The table below gives the electron affinity, ionisation energy and band gap for 10 single layers. All numbers come from revTPSS calculations run in VASP. A relaxation with r2SCAN+D3(BJ) was done first. The calculations here use the resulting structures.

```
crystal    electron affinity (eV)  ionisation energy (eV)  band gap (eV)
Mg2H2O3                     0.834                     3.9            3.0
As2Se3                      4.370                     5.1            0.7
In2TeSe                     3.712                     5.3            1.6
AuBr                        3.190                     5.3            2.2
FeSn2C6N6                   1.616                     5.5            3.9
WS2                         3.899                     5.7            1.9
Zr2Se3S                     5.190                     5.8            0.6
ZrSn3Se8                    5.795                     6.1            0.3
BiI3                        3.870                     6.6            2.7
ZrSn3S8                     5.832                     6.7            0.9
```

The ionisation energy ranges from 3.9 eV for Mg2H2O3 to 6.7 eV for ZrSn3S8. The columns for electron affinity and ionisation energy show a trend. The ionisation energy mostly increases as the electron affinity increases. The trend does not hold for As2Se3 and FeSn2C6N6. As2Se3 has an electron affinity of 4.370 eV, while FeSn2C6N6 has 1.616 eV. However, As2Se3 has an ionisation energy of 5.1 eV, which is lower than the 5.5 eV of FeSn2C6N6. Of the crystals in the table, 3 contain zirconium. Their mean ionisation energy is 6.2 eV. The mean ionisation energy of all others is 5.3 eV.